### Computed maximum atomic spin moment and work function, films that contain iron

Listed below are 7 films that contain iron with their maximum atomic spin moment and work function. All values were calculated with r2SCAN, using VASP. Crystal structures were relaxed with PBEsol before these calculations.

| crystal | crystal structure | film | max. spin moment of an atom (μB) | work function (eV) |
|---|---|---|---|---|
| FeBi2(101) | I4/mcm | 4.4 Å | 2.9 | 3.87 |
| FeNi3(100) | Pmmn | 8.0 Å | 3.2 | 5.05 |
| FeNi(110) | P4/mmm | 7.0 Å | 3.1 | 4.59 |
| InFe(001) | – | 7 Å, Fe at the surface | 3.0 | 4.36 |
| Fe2CoNi(110) | P4/mmm | 6.1 Å | 3.1 | 4.84 |
| FeSb2(001) | Pnnm | 4.7 Å | 2.4 | 4.12 |
| MnFeNiPd(110) | P4mm | 3.8 Å | 4.1 | 4.47 |

On the whole, the work function is larger where the maximum atomic spin moment is larger. One exception: MnFeNiPd(110) has a larger maximum atomic spin moment than Fe2CoNi(110), 4.1 μB against 3.1 μB, but a smaller work function, 4.47 eV against 4.84 eV. The smallest maximum atomic spin moment is that of FeSb2(001), 2.4 μB. The largest is that of MnFeNiPd(110), 4.1 μB.